### Computed gap between filled and empty levels and maximum atomic spin moment for point defects in crystals that contain tantalum

Below are 10 point defects in crystals that contain tantalum. The columns give their gap between filled and empty levels and maximum atomic spin moment. These values come from LDA calculations in SIESTA 5.4.2. A separate relaxation with PBE gave the crystal structures.

```
crystal     crystal structure                                            defect  gap between filled and empty levels (eV)  max. spin moment of an atom (μB)
Y2TaNbO8                   C2  Nb-on-Y antisite (site 2 of 2), cell of 24 atoms                                     0.000                              1.26
YTaO4                    P2/c                      Ta vacancy, cell of 23 atoms                                     0.035                              1.09
Li2TaNbO6                  R3               Li-on-Nb antisite, cell of 40 atoms                                     0.000                              0.87
Ta3NbO10                   Pm                                              5% N                                     0.661                              0.65
Ba2ScTaO6              P4/mmm                  H interstitial, cell of 31 atoms                                     0.172                              0.63
Ba2TaAlO6              P4/mmm                      Ta vacancy, cell of 39 atoms                                     0.000                              0.55
Na2TaNbO6                  C2                                          16.7% Hg                                     0.084                              0.41
ScTaSi2O8               I-4m2                      Ta vacancy, cell of 47 atoms                                     0.000                              0.41
TaNb2BiO10               Amm2                        Mo-doped, cell of 28 atoms                                     0.000                              0.15
K3Ta2NbO9               P-3m1        O vacancy (next to 2 Ta), cell of 29 atoms                                     0.000                              0.00
```

The maximum atomic spin moment and the gap between filled and empty levels seem unrelated in this set. The largest maximum atomic spin moment belongs to the Nb-on-Y antisite in Y2TaNbO8, with 1.26 μB. The smallest belongs to the O vacancy in K3Ta2NbO9, with 0.00 μB.